**Films with (100) faces and their calculated density of states near the Fermi level and work function**

The table lists the density of states near the Fermi level and work function of 10 films with (100) faces, as calculated with HISS in the unnamed code. Structural relaxation was carried out in advance with PBEsol.

```
crystal                                film  DOS within 0.2 eV of the Fermi level (states/eV per atom)  work function (eV)
Ta3WMo(100)          7 Å, Mo at the surface                                                        0.6                4.21
YCuAuSi2(100)        8 Å, Au at the surface                                                        0.3                4.42
Ca5Zn4Co6Si10(100)  10 Å, Zn at the surface                                                        0.3                4.43
YNiCuSi2(100)        8 Å, Ni at the surface                                                        0.5                4.30
Ta3NbW(100)          7 Å, Nb at the surface                                                        0.7                4.03
CaCo2Si2(100)       10 Å, Co at the surface                                                        0.3                4.07
Ca5Co6Pd4Si10(100)  10 Å, Pd at the surface                                                        0.3                4.03
YCuAgSi2(100)        8 Å, Ag at the surface                                                        0.3                4.41
Ca5Co6Ni4Si10(100)  10 Å, Ni at the surface                                                        0.3                3.94
YCu2Si2(100)         8 Å, Cu at the surface                                                        0.3                4.24
```

The work function and the density of states near the Fermi level do not appear to be related in any clear way here. Among the crystals listed, Ca5Zn4Co6Si10(100) has the largest work function, at 4.43 eV, and Ca5Co6Ni4Si10(100) the smallest, at 3.94 eV.